### Longitudinal speed of sound, transverse speed of sound, minimum optical phonon frequency and maximum zone-centre phonon frequency without LO shift for a set of crystals of space group P-4m2 that contain oxygen

The following 6 crystals of space group P-4m2 that contain oxygen were calculated with SevenNet-l3i5, using SevenNet. For each crystal the table shows the longitudinal speed of sound, transverse speed of sound, minimum optical phonon frequency and maximum zone-centre phonon frequency without LO shift.

| crystal | longitudinal speed of sound (km/s) | transverse speed of sound (km/s) | min. optical phonon at Γ (cm⁻¹) | max. phonon at Γ, no LO shift (cm⁻¹) |
|---|---|---|---|---|
| CdCuO2 | 4.10 | 1.964 | 128 | 520 |
| ZnCdO2 | 4.99 | 2.088 | 96 | 480 |
| ZnCuO2 | 5.23 | 1.828 | 87 | 439 |
| Gd2O3 | 4.80 | 2.404 | 79 | 528 |
| Zn5CuO6 | 5.60 | 2.376 | 60 | 526 |
| CaZn5O6 | 5.54 | 2.170 | 51 | 531 |

The transverse speed of sound is highest for Gd2O3 (2.404 km/s) and lowest for ZnCuO2 (1.828 km/s). Crystals with a higher maximum zone-centre phonon frequency without LO shift mostly have a higher transverse speed of sound as well, though this is a tendency and not a strict rule. CdCuO2 and ZnCdO2 go against this trend. CdCuO2 has the higher maximum zone-centre phonon frequency without LO shift of the two (520 cm⁻¹ against 480 cm⁻¹), yet its transverse speed of sound (1.964 km/s) is lower than that of ZnCdO2 (2.088 km/s).